**A table of density, electronic permittivity and mean nearest-neighbour distance for crystals that contain magnesium**

In the table that follows, each of 20 crystals that contain magnesium is listed with its density, electronic permittivity and mean nearest-neighbour distance, as calculated in the unnamed code with PBEsol.

| crystal | density (g/cm³) | electronic relative permittivity | mean nearest-neighbour distance (Å) |
|---|---|---|---|
| Mg2Cd2Se3S (Cm) | 4.3 | 5.709 | 2.531 |
| MgCd2S3 (Cmc2_1) | 4.0 | 5.362 | 2.471 |
| K2MgZnF6 (Fm-3m) | 3.6 | 2.240 | 2.165 |
| MgZn3S4 (P-43m) | 3.6 | 5.559 | 2.341 |
| Mg3ZnSe2S2 (C2) | 3.2 | 4.944 | 2.409 |
| CaMgSn2O6 (R3) | 5.4 | 3.977 | 2.076 |
| Mg2SeS (R3m) | 2.7 | 4.465 | 2.479 |
| CaMg2S3 (P-3m1) | 2.7 | 5.495 | 2.640 |
| CaMgAlAgS4 (I-4) | 2.9 | 4.950 | 2.374 |
| MgCdTe2 (Pmc2_1) | 4.8 | 6.837 | 2.791 |
| Mg2CdSeS2 (Cmc2_1) | 3.5 | 4.979 | 2.479 |
| Mg2TiSnO6 (R3) | 4.8 | 4.432 | 1.972 |
| MgBe2P2 (P-3m1) | 2.5 | 9.771 | 2.289 |
| Ca2MgHg3O6 (C2/m) | 7.1 | 4.548 | 2.040 |
| MgCdTe2 (P-4m2) | 4.8 | 6.964 | 2.792 |
| CaLiMg3B3N6 (R-3m) | 2.7 | 4.750 | 1.681 |
| MgZn3Te2Se2 (C2) | 5.0 | 7.458 | 2.511 |
| MgO2 (Pa-3) | 3.3 | 3.051 | 1.682 |
| MgF2 (P4_2/mnm) | 3.1 | 2.040 | 1.990 |
| Mg2SiGeN4 (P2_1) | 3.8 | 4.727 | 1.853 |

Broadly speaking, the crystals with a higher electronic permittivity are also those with a larger mean nearest-neighbour distance, though the link is a tendency rather than a rule. A case that runs against it is CaLiMg3B3N6, whose electronic permittivity of 4.750 exceeds the 2.240 of K2MgZnF6, while its mean nearest-neighbour distance of 1.681 Å is smaller than the value for K2MgZnF6, 2.165 Å.

Likewise, MgBe2P2 has a higher electronic permittivity than CaMg2S3 (9.771 versus 5.495), but its mean nearest-neighbour distance is smaller, with 2.289 Å for MgBe2P2 compared with 2.640 Å for CaMg2S3. Compare Mg2SeS and Mg2TiSnO6. Their electronic permittivity is almost equal (4.465 and 4.432), while the mean nearest-neighbour distance is 2.479 Å for the first and 1.972 Å for the second. Calculations of this kind do not show whether all of these crystals can actually be made, and some of them exist only on paper.